**Calculated density, volume per atom, band gap and formation energy of crystals that contain tin**

The table lists density, volume per atom, band gap and formation energy for 9 crystals that contain tin, calculated with r2SCAN in VASP.

```
crystal                 density (g/cm³)  volume per atom (Å³)  band gap (eV)  formation energy (eV/atom)
Cs2GeSnBr2Cl4 (I4/mmm)             3.78                  33.4           0.68                       −1.50
SnBi2Se4 (I-4m2)                   6.90                  29.3           0.00                       −0.33
CdSn2Pb3S6 (Cmmm)                  6.43                  25.0           0.00                       −0.57
GeSn3C2 (P6_3mc)                   6.32                  19.8           0.00                        0.72
HfRhSn (P-62m)                    11.75                  18.8           0.00                       −0.59
Zn3SnO4 (Cm)                       5.93                  13.3           1.31                       −1.48
CdGe2SnO7 (C2)                     5.69                  13.0           2.56                       −1.77
Si4GeSnC6 (Cm)                     4.53                  11.5           1.28                        0.01
ZnSnO3 (R-3)                       6.73                  11.5           2.16                       −1.75
```

- Of the crystals listed, 3 contain oxygen. Their mean band gap is 2.01 eV, against 0.33 eV for the others.
- Band gap and formation energy tend to move in opposite directions here. Crystals with a larger band gap mostly show a lower formation energy.
- Si4GeSnC6 and HfRhSn do not follow this tendency. Si4GeSnC6 has the larger band gap (1.28 eV against 0.00 eV), but its formation energy is higher (0.01 eV/atom against −0.59 eV/atom).